The table lists outward shift of the neighbours and maximum shift of a host atom for 10 point defects in crystals that contain aluminium, all calculated with MACE-MPA-0 in MACE.

```
crystal	crystal structure	defect	mean outward shift of neighbours (Å)	max. shift of a host atom (Å)
AlGa7P8	P3m1	Al-on-P antisite (site 1 of 8), cell of 48 atoms	0.1	0.060
TiAl5Co	P4/mmm	Ti vacancy, cell of 27 atoms	0.0	0.046
Al5Sb2P3	R3m	P vacancy (site 1 of 3), cell of 39 atoms	-0.4	1.472
AlN	I4/mmm	Al vacancy, −2% biaxial strain in the (001) plane, cell of 31 atoms	0.1	0.096
Al5CuWMo	P4/mmm	Mo vacancy, cell of 31 atoms	0.0	0.281
NaAlO2	R-3m	O vacancy, +1.2% biaxial strain in the (0001) plane, cell of 27 atoms	0.0	0.039
Al2NiRu	P4/mmm	Al vacancy, cell of 31 atoms	0.0	0.046
AlGaSbAs	P3m1	As-on-Sb antisite, cell of 36 atoms	-0.1	0.148
Al3InO6	Cm	In-on-Al antisite (site 2 of 3), cell of 30 atoms	0.2	0.405
AlGa3In2N6	P3m1	Al-on-In antisite (site 1 of 2), cell of 36 atoms	-0.2	0.251
```

No clear trend links the maximum shift of a host atom to the outward shift of the neighbours here. Range of outward shift of the neighbours: from -0.4 Å for the P vacancy in Al5Sb2P3 up to 0.2 Å for the In-on-Al antisite in Al3InO6.